# Crystals of two elements and their calculated volume per atom and density of states near the Fermi level

We list 20 crystals of two elements in the table below. Each row shows the volume per atom and density of states near the Fermi level of one crystal. These values were computed with r2SCAN+SOC in the unnamed code.

```
crystal,volume per atom (Å³),DOS within 0.2 eV of the Fermi level (states/eV per atom)
ZrV2 (cubic Laves),16.40,2.0
V7Ru (Im-3m),13.17,1.4
Ti3Sn (Cu3Au type),17.92,1.3
Th2Cu (I4/mcm),25.46,1.1
VPt (Pmma),13.98,1.0
Ba3P (P6_3/mcm),59.03,0.9
Nb5Mo3 (P4/mmm),17.01,0.8
V5In (Cmmm),14.48,0.7
Ni3Sb (P6_3/mmc),12.56,0.7
Ti2S (P6_3/mmc),16.06,0.7
Zr2C (CdI2 type),17.46,0.6
ThPb2 (P4/nmm),31.02,0.5
TaAs2 (P6_222),16.71,0.5
VMo2 (I4/mmm),14.76,0.5
PaIr3 (Cu3Au type),16.78,0.4
Pt3Sn (Cu3Au type),16.28,0.3
Ag3Sn (Pmmn),18.80,0.3
YC2 (I4/mmm),13.93,0.2
AlAg (P2_13),16.58,0.2
WP2 (Cmc2_1),14.78,0.2
```

The volume per atom ranges from 12.56 Å³ for Ni3Sb to 59.03 Å³ for Ba3P. No clear link between the density of states near the Fermi level and the volume per atom appears in this table.